**Screening films with (001) faces by minimum direct gap, mean nearest-neighbour distance, electron affinity and surface energy**

The minimum direct gap, mean nearest-neighbour distance, electron affinity and surface energy shown below for 9 films with (001) faces were calculated with r2SCAN, with every run done in VASP.

| crystal | crystal structure | film | minimum direct gap (eV) | mean nearest-neighbour distance (Å) | electron affinity (eV) | surface energy (J/m²) |
|---|---|---|---|---|---|---|
| HfTiO4(001) | C2/m | 19.6 Å | 3.65 | 1.90 | 3.420 | 0.680 |
| In2O3(001) | C2/m | 13.2 Å | 1.42 | 2.13 | 5.384 | 0.964 |
| PtP2(001) | Pa-3 | 5.7 Å | 0.62 | 2.20 | 4.969 | 1.338 |
| BiVO4(001) | I4_1/a | 8.7 Å | 2.28 | 1.83 | 5.243 | 0.524 |
| MgF2(001) | rutile | 6.0 Å | 7.18 | 1.89 | 1.506 | 1.111 |
| SnO2(001) | Fd-3m | 11.2 Å | 1.60 | 2.08 | 4.929 | 1.046 |
| AlAs(001) | Pa-3 | 13.9 Å | 1.51 | 2.40 | 4.113 | 0.648 |
| MgO(001) | rock salt | 6.2 Å | 4.15 | 2.09 | 1.296 | 1.105 |
| ScTaO4(001) | P2_1 | 15.4 Å | 3.69 | 2.00 | 0.949 | 1.937 |

The largest minimum direct gap in the table, 7.18 eV, is found for MgF2(001). At the other end, PtP2(001) has the smallest minimum direct gap, 0.62 eV. Sorting the table by electron affinity shows the minimum direct gap mostly decreasing as the electron affinity increases. The rule does not hold for every pair. Although BiVO4(001) has the larger electron affinity (5.243 eV, compared with 4.113 eV for AlAs(001)), its minimum direct gap of 2.28 eV is larger than the 1.51 eV of AlAs(001).